# Results for point defects in crystals that contain tungsten: maximum shift of a host atom, defect formation energy and outward shift of the neighbours

The table below lists the maximum shift of a host atom, defect formation energy and outward shift of the neighbours of 12 point defects in crystals that contain tungsten, all calculated with PET-MAD-S 1.6 in UPET 0.3.1.

| crystal | crystal structure | defect | max. shift of a host atom (Å) | defect formation energy (eV) | mean outward shift of neighbours (Å) |
|---|---|---|---|---|---|
| ZrHfTi2W8 | P3m1 | Zr-on-Ti antisite (next to 1 Hf, 3 Ti and 12 W), cell of 36 atoms | 0.03 | −0.32 | 0.021 |
| TaW2 | Fmmm | Ta-on-W antisite, cell of 36 atoms | 0.02 | 0.04 | 0.011 |
| WMo2S6 | – | Mo-on-W antisite, sheet, cell of 36 atoms | 0.01 | −0.22 | 0.000 |
| WP2 | Cmc2_1 | P vacancy (5-fold site), cell of 35 atoms | 0.17 | 2.33 | 0.155 |
| WB4 | Immm | B vacancy, cell of 39 atoms | 0.12 | 1.87 | 0.084 |
| VWSi2Ge2 | Amm2 | Ge-on-V antisite, cell of 36 atoms | 0.13 | 3.80 | 0.111 |
| CuW | P4/mmm | Cu vacancy, cell of 31 atoms | 0.07 | 2.00 | −0.022 |
| TaW2N3 | P-6m2 | Ta-on-W antisite, cell of 24 atoms | 0.01 | −2.42 | 0.012 |
| TiWN2 | Cm | Ti vacancy (site 1 of 2), cell of 23 atoms | 0.16 | 3.67 | 0.089 |
| WB2 | P6_3/mmc | B vacancy (site 2 of 3), cell of 47 atoms | 0.07 | −0.80 | −0.075 |
| TaWN2 | P3m1 | N vacancy (next to 4 W), +0.8% biaxial strain in the (0001) plane, cell of 31 atoms | 0.24 | 1.23 | −0.176 |
| TiNbW2Si4 | Pmm2 | Ti-on-W antisite (next to 4 Nb, 6 Si and 2 W), cell of 32 atoms | 0.05 | −1.12 | 0.022 |

- The maximum shift of a host atom follows the defect formation energy fairly well here. In most pairs of crystals, the one with the higher defect formation energy also has the larger maximum shift of a host atom.
- One exception is worth pointing out: the Ta-on-W antisite in TaW2 has a higher defect formation energy than the B vacancy in WB2 (0.04 eV against −0.80 eV), but its maximum shift of a host atom is smaller, 0.02 Å compared with 0.07 Å.
- We see a further exception when the Mo-on-W antisite in WMo2S6 is compared with the Ti-on-W antisite in TiNbW2Si4. Here the Mo-on-W antisite in WMo2S6 has the higher defect formation energy, −0.22 eV against −1.12 eV for the Ti-on-W antisite in TiNbW2Si4. Its maximum shift of a host atom, however, is smaller: 0.01 Å for the Mo-on-W antisite in WMo2S6 and 0.05 Å for the Ti-on-W antisite in TiNbW2Si4.

We treat every defect as neutral, and the defect energies assume that atoms are exchanged with the pure elements.